I ran r2SCAN calculations in VASP 6.6.1 for 11 crystals that contain aluminium, and the table collects the resulting mean nearest-neighbour distance, band gap and density. Unlike the other values, the mean atomic mass comes straight from the chemical formula.

| crystal | structure | mean nearest-neighbour distance (Å) | band gap (eV) | mean atomic mass (u) | density (g/cm³) |
|---|---|---|---|---|---|
| Zr2Hf4AlGa | Pmm2 | 3.01 | 0.000 | 124.1 | 9.959 |
| Ta2Al3 | I4/mmm | 2.82 | 0.000 | 88.6 | 8.929 |
| Sc5Al2As7 | C2/m | 2.66 | 0.000 | 57.4 | 4.753 |
| Al2In4Sb5As | P3m1 | 2.72 | 0.000 | 99.7 | 5.162 |
| TiNbAl3PtRu4 | Amm2 | 2.57 | 0.000 | 82.1 | 9.492 |
| Al2Tl2SbAsP2 | Pm | 2.54 | 0.000 | 90.2 | 5.664 |
| AlSi2 | R-3m | 2.51 | 0.000 | 27.7 | 2.652 |
| VMnAlB2 | C2/m | 2.01 | 0.000 | 30.9 | 5.430 |
| AlGa2In2P5 | Imm2 | 2.41 | 1.655 | 55.1 | 4.086 |
| AlGaTeS2 | P4_3 | 2.34 | 2.689 | 57.7 | 3.708 |
| Al2CdS4 | spinel | 2.44 | 3.020 | 42.1 | 3.584 |

The largest mean nearest-neighbour distance in the table belongs to Zr2Hf4AlGa, at 3.01 Å, and the smallest to VMnAlB2, at 2.01 Å. I see a general tendency for the mean nearest-neighbour distance to be larger when the mean atomic mass is higher. It is a tendency, not a law. The tendency does not hold for AlGaTeS2 compared with AlSi2. Although the mean atomic mass of AlGaTeS2 is higher (57.7 u against 27.7 u), its mean nearest-neighbour distance, 2.34 Å, is smaller than the 2.51 Å of AlSi2.

Calculations like these cannot tell us whether all of these crystals can actually be made, and some of them exist only on paper.